Band gaps for a set of crystals that contain gallium

The table lists band gaps for 8 crystals that contain gallium, calculated with vdW-DF-cx in SIESTA 5.4.2. The crystal structures were relaxed with r2SCAN+D3(BJ) beforehand. The mean atomic mass follows directly from the composition and is not a calculation result.

| crystal | mean atomic mass (u) | band gap (eV) |
|---|---|---|
| NbGaTe2Se2 (P-6m2) | 95.96 | 0.000 |
| Ga4Te3Se (P3m1) | 92.58 | 0.425 |
| Ga2TeSe (P3m1) | 86.50 | 0.464 |
| GaSe (R3m) | 74.35 | 1.018 |
| Ga6In2Se5S3 (P3m1) | 71.19 | 0.778 |
| GaInS2 (P6_3mc) | 62.17 | 1.075 |
| Ga3InS4 (P3m1) | 56.53 | 1.406 |
| GaB7N8 (Imm2) | 16.09 | 1.142 |

The largest band gap in the table belongs to Ga3InS4 (1.406 eV), the smallest to NbGaTe2Se2 (0.000 eV). A higher mean atomic mass mostly goes with a smaller band gap in this table.

Compared with Ga6In2Se5S3, GaSe has a higher mean atomic mass (74.35 u against 71.19 u) but a larger band gap (1.018 eV against 0.778 eV), contrary to the tendency. The 3 crystals that contain tellurium have a mean band gap of 0.296 eV. For the others the mean is 1.084 eV.